## On the electron affinity, ionisation energy and minimum direct gap of sheets that contain platinum

Here I collect 7 sheets that contain platinum together with their electron affinity, ionisation energy and minimum direct gap. All values come from my own LDA calculations in GPAW. Before these calculations, the structures had been relaxed with another method, namely rev-vdW-DF2.

```
crystal            form  electron affinity (eV)  ionisation energy (eV)  minimum direct gap (eV)
PtSnP2Se6      2 layers                    4.84                     5.6                      0.8
PtS2       single layer                    4.86                     6.6                      1.8
PtSe2          2 layers                    4.90                     5.2                      0.8
PtSnSe2S2      2 layers                    5.04                     5.7                      0.9
PtSeS          3 layers                    5.12                     5.4                      0.6
PtSn3Se8       2 layers                    5.24                     6.0                      0.8
PtSnS4         2 layers                    5.32                     6.2                      1.1
```

I can make out no clear relation between ionisation energy and electron affinity in this table. Of the crystals in the table, PtSnS4 has the largest electron affinity (5.32 eV) and PtSnP2Se6 the smallest (4.84 eV).